**Calculated volume per atom, Fermi velocity and density of states near the Fermi level for crystals of two elements**

We calculated the volume per atom, Fermi velocity and density of states near the Fermi level of 7 crystals of two elements with rev-vdW-DF2, using CP2K. The table shows the results. The mean atomic mass in the table is not a calculated result but follows directly from the formula.

| crystal | structure | volume per atom (Å³) | mean Fermi velocity (×10⁵ m/s) | mean atomic mass (u) | DOS within 0.2 eV of the Fermi level (states/eV per atom) |
|---|---|---|---|---|---|
| CaGe2 | R-3m | 24.40 | 4.65 | 61.78 | 0.17 |
| HfTe2 | CdI2 type | 30.89 | 3.93 | 144.56 | 0.21 |
| MgB2 | P6/mmm | 9.70 | 8.63 | 15.31 | 0.23 |
| TiAl3 | I4/mmm | 15.89 | 4.55 | 32.20 | 0.45 |
| PtTe | R-3m | 24.00 | 7.36 | 161.34 | 0.51 |
| TiCu | P4/nmm | 14.27 | 3.74 | 55.71 | 0.60 |
| TaSe2 | R3m | 22.25 | 2.60 | 112.96 | 0.81 |

HfTe2 has the largest volume per atom in the table, 30.89 Å³, and MgB2 has the smallest, 9.70 Å³. The volume per atom and the mean atomic mass tend to rise together: a larger volume per atom usually goes with a higher mean atomic mass. An exception is CaGe2, whose volume per atom of 24.40 Å³ is larger than that of PtTe (24.00 Å³), while its mean atomic mass, 61.78 u, is lower than that of PtTe, 161.34 u.